### Crystals of space group Cmcm, calculated volume per atom and density

Below are calculated values of the volume per atom and density for 9 crystals of space group Cmcm. The method throughout was LDA, run in VASP 6.6.1. No calculation was needed for the mean atomic mass, which is fixed by the formula.

| crystal | volume per atom (Å³) | density (g/cm³) | mean atomic mass (u) |
|---|---|---|---|
| WB | 10.2 | 15.91 | 97 |
| CuS | 15.8 | 5.04 | 48 |
| SrZnSO | 16.6 | 5.03 | 50 |
| Al | 17.0 | 2.63 | 27 |
| CaSi6 | 17.9 | 2.76 | 30 |
| SrSi6 | 18.6 | 3.27 | 37 |
| BaZnSO | 18.6 | 5.61 | 63 |
| BaSi6 | 19.3 | 3.75 | 44 |
| BaSn | 37.0 | 5.75 | 128 |

- Of the crystals listed, WB has the highest density, at 15.91 g/cm³, whilst Al has the lowest, at 2.63 g/cm³.
- On the whole, crystals with a higher density also have a higher mean atomic mass. The tendency is not without exceptions.
- It does not hold for WB against BaSn: density 15.91 g/cm³ against 5.75 g/cm³, but mean atomic mass 97 u against 128 u, so the mean atomic mass of WB is lower.
- The atoms of BaSn are heavier than those of WB but occupy 37.0 Å³ each against 10.2 Å³. The extra room is what makes BaSn the less dense crystal.
- In the series CaSi6 2.76 g/cm³, SrSi6 3.27 g/cm³, BaSi6 3.75 g/cm³, only one element is swapped for the next one down its group, and the density increases at every step.